**Crystals that contain nitrogen compared by effective electron mass and minimum direct gap**

This table holds effective electron mass and minimum direct gap for 9 crystals that contain nitrogen. The values come from BLYP calculations run in Quantum ESPRESSO. The geometries were taken from an earlier relaxation with PBEsol.

| crystal | structure | electron mass (mₑ) | minimum direct gap (eV) |
|---|---|---|---|
| Si3Ge3N8 | R3 | 0.38 | 3.228 |
| ScInN2 | R-3m | 0.74 | 2.602 |
| Sc3Al2InN6 | P3m1 | 0.37 | 2.179 |
| Y3Al2InN6 | P3m1 | 0.28 | 1.515 |
| ScAl2In3N6 | Cm | 0.22 | 1.476 |
| Al2GaInN4 | P3m1 | 0.22 | 1.378 |
| Al2Ga3InN6 | P3m1 | 0.22 | 1.154 |
| ScGa2In3N6 | Cm | 0.14 | 0.917 |
| ScIn3B2N6 | Cm | 0.22 | 0.606 |

Crystals with a larger effective electron mass mostly have a larger minimum direct gap as well. An exception appears with ScInN2 (effective electron mass 0.74 mₑ, minimum direct gap 2.602 eV) and Si3Ge3N8 (effective electron mass 0.38 mₑ, minimum direct gap 3.228 eV): the crystal with the larger effective electron mass, ScInN2, has the smaller minimum direct gap. Of all entries, ScInN2 has the largest effective electron mass (0.74 mₑ) and ScGa2In3N6 the smallest effective electron mass (0.14 mₑ).